Using VASP with HSE06, we calculated the minimum direct gaps of 11 crystals of three elements. The table summarises these values. All structures had first been relaxed with r2SCAN, and the calculations were then done on those structures. The mean atomic mass follows from the formula and does not depend on the calculations.

\begin{tabular}{lrrr}
\hline
crystal & structure & mean atomic mass (u) & minimum direct gap (eV) \\
\hline
Li7NbAs4 & C2/c & 36.76 & 2.15 \\
Ca3SiS & P3m1 & 36.08 & 1.47 \\
GeBi2Te4 & I-4m2 & 143.00 & 0.21 \\
CaAl2C2 & P-3m1 & 23.61 & 2.79 \\
Mg2SeS & I-42d & 39.91 & 3.99 \\
SrTiO3 & cubic perovskite & 36.70 & 3.69 \\
TiGeO4 & Pnc2 & 30.75 & 4.33 \\
TiFe2Si & Heusler & 46.91 & 2.10 \\
SrAg2Se2 & P-3m1 & 92.26 & 1.49 \\
MgWN2 & P6\_3/mmc & 59.04 & 2.42 \\
TlBiSe2 & R-3m & 142.83 & 0.61 \\
\hline
\end{tabular}

TiGeO4 has the largest minimum direct gap of the table, 4.33 eV. At the other end is GeBi2Te4, with 0.21 eV. Crystals with a higher mean atomic mass mostly have a smaller minimum direct gap, although this is a tendency rather than a strict rule. Compare MgWN2 with Ca3SiS. Although the mean atomic mass of MgWN2 (59.04 u) is higher than that of Ca3SiS (36.08 u), the minimum direct gap of MgWN2 (2.42 eV) is larger than that of Ca3SiS (1.47 eV). If we separate out the 3 crystals that contain titanium, their minimum direct gap averages 3.37 eV. For the rest, the average is 1.89 eV.